Here we have 7 crystals of two elements, and for each one the table lists the formation energy, density of states near the Fermi level and degree of spin polarisation near the Fermi level, all calculated with PBEsol in VASP 6.6.1.

```json
[
  {"crystal": "CrSn2", "structure": "P6_222", "formation energy (eV/atom)": 0.337, "DOS within 0.2 eV of the Fermi level (states/eV per atom)": 0.7, "degree of spin polarisation (%)": 13},
  {"crystal": "SrCo2", "structure": "cubic Laves", "formation energy (eV/atom)": 0.393, "DOS within 0.2 eV of the Fermi level (states/eV per atom)": 1.5, "degree of spin polarisation (%)": 69},
  {"crystal": "Ag3Ru", "structure": "Cmmm", "formation energy (eV/atom)": 0.365, "DOS within 0.2 eV of the Fermi level (states/eV per atom)": 0.8, "degree of spin polarisation (%)": 9},
  {"crystal": "Fe5Pt", "structure": "P-3m1", "formation energy (eV/atom)": 0.117, "DOS within 0.2 eV of the Fermi level (states/eV per atom)": 1.1, "degree of spin polarisation (%)": 41},
  {"crystal": "Co2Cu", "structure": "P4/mmm", "formation energy (eV/atom)": 0.833, "DOS within 0.2 eV of the Fermi level (states/eV per atom)": 1.4, "degree of spin polarisation (%)": 81},
  {"crystal": "Fe2As", "structure": "P4/nmm", "formation energy (eV/atom)": -0.130, "DOS within 0.2 eV of the Fermi level (states/eV per atom)": 1.0, "degree of spin polarisation (%)": 74},
  {"crystal": "Co3Pd2", "structure": "P-3m1", "formation energy (eV/atom)": 0.086, "DOS within 0.2 eV of the Fermi level (states/eV per atom)": 1.0, "degree of spin polarisation (%)": 41}
]
```

There's a trend here: go to a higher density of states near the Fermi level and the degree of spin polarisation near the Fermi level tends to be higher too. Take Fe5Pt and Fe2As, though. The density of states near the Fermi level of Fe5Pt is higher, 1.1 states/eV per atom to 1.0 states/eV per atom, but its degree of spin polarisation near the Fermi level, at 41 %, is lower than the 74 % of Fe2As. If we look down the degree of spin polarisation near the Fermi level column, Co2Cu has the highest degree of spin polarisation near the Fermi level, 81 %, while Ag3Ru has the lowest degree of spin polarisation near the Fermi level, 9 %. On average, the 3 crystals that contain cobalt come to a degree of spin polarisation near the Fermi level of 64 %, while the remaining crystals average 34 %.